Results for point defects in crystals that contain titanium: distance to the site's neighbours and change in volume per atom

For 19 point defects in crystals that contain titanium, the distance to the site's neighbours and change in volume per atom were calculated with PET-MAD-S 1.6 using UPET 0.3.1. The results are given in the table below.

```json
[
  {"crystal": "TiSi2", "crystal structure": "Cmcm", "defect": "Sc-doped, cell of 30 atoms", "mean distance to neighbours (Å)": 2.715, "change in volume (%)": 1.722},
  {"crystal": "TiRu2WO8", "crystal structure": "Cmm2", "defect": "3.12% F", "mean distance to neighbours (Å)": 2.142, "change in volume (%)": 0.630},
  {"crystal": "HfTiVN3", "crystal structure": "P3m1", "defect": "16.7% O", "mean distance to neighbours (Å)": 2.306, "change in volume (%)": 0.881},
  {"crystal": "Ti2CN", "crystal structure": "P4/mmm", "defect": "25% O", "mean distance to neighbours (Å)": 2.198, "change in volume (%)": 0.001},
  {"crystal": "TiTa2C3", "crystal structure": "P-3m1", "defect": "P-doped, cell of 24 atoms", "mean distance to neighbours (Å)": 2.382, "change in volume (%)": 3.848},
  {"crystal": "TiAl2W3C2", "crystal structure": "P-3m1", "defect": "25% O", "mean distance to neighbours (Å)": 2.200, "change in volume (%)": -1.739},
  {"crystal": "TiN", "crystal structure": "rock salt", "defect": "W-doped, cell of 32 atoms", "mean distance to neighbours (Å)": 2.147, "change in volume (%)": 0.042},
  {"crystal": "SrTiO3", "crystal structure": "cubic perovskite", "defect": "La-doped, cell of 40 atoms", "mean distance to neighbours (Å)": 2.720, "change in volume (%)": 0.249},
  {"crystal": "TiAs", "crystal structure": "P6_3/mmc", "defect": "Hf-doped, cell of 32 atoms", "mean distance to neighbours (Å)": 2.649, "change in volume (%)": 0.994},
  {"crystal": "TiCd", "crystal structure": "P4/nmm", "defect": "25% Pb", "mean distance to neighbours (Å)": 3.139, "change in volume (%)": 5.456},
  {"crystal": "TiTa2NbC4", "crystal structure": "Cmmm", "defect": "6.25% Ge", "mean distance to neighbours (Å)": 2.438, "change in volume (%)": 3.868},
  {"crystal": "Hf2Ti3C2N3", "crystal structure": "R3m", "defect": "16.7% Cl", "mean distance to neighbours (Å)": 2.706, "change in volume (%)": 6.296},
  {"crystal": "TiTaWN3", "crystal structure": "P3m1", "defect": "C-doped, cell of 24 atoms", "mean distance to neighbours (Å)": 2.204, "change in volume (%)": 0.384},
  {"crystal": "HfTi2CN2", "crystal structure": "P3m1", "defect": "Nb-doped, cell of 24 atoms", "mean distance to neighbours (Å)": 2.240, "change in volume (%)": -0.879},
  {"crystal": "ZrTiSi4", "crystal structure": "Amm2", "defect": "Hf-doped, cell of 30 atoms", "mean distance to neighbours (Å)": 2.734, "change in volume (%)": 1.395},
  {"crystal": "TiMo2", "crystal structure": "Fmmm", "defect": "25% Zr", "mean distance to neighbours (Å)": 2.793, "change in volume (%)": 2.592},
  {"crystal": "ZrTi3Si8", "crystal structure": "Amm2", "defect": "6.25% Ge", "mean distance to neighbours (Å)": 2.542, "change in volume (%)": 0.763},
  {"crystal": "TiC", "crystal structure": "rock salt", "defect": "Bi-doped, cell of 32 atoms", "mean distance to neighbours (Å)": 2.307, "change in volume (%)": 3.028},
  {"crystal": "ThTiB4", "crystal structure": "Cmmm", "defect": "3.12% C", "mean distance to neighbours (Å)": 1.867, "change in volume (%)": -0.649}
]
```

The change in volume per atom tended to be larger where the distance to the site's neighbours was larger, with some exceptions. The trend was broken by La-doped SrTiO3 and Bi-doped TiC: although the distance to the site's neighbours was larger for La-doped SrTiO3 (2.720 Å) than for Bi-doped TiC (2.307 Å), the change in volume per atom of La-doped SrTiO3 was smaller, at 0.249 % against 3.028 %. Grouping the crystals showed that the 3 that contain tungsten had an average change in volume per atom of -0.242 %, while the remaining ones had an average of 1.850 %.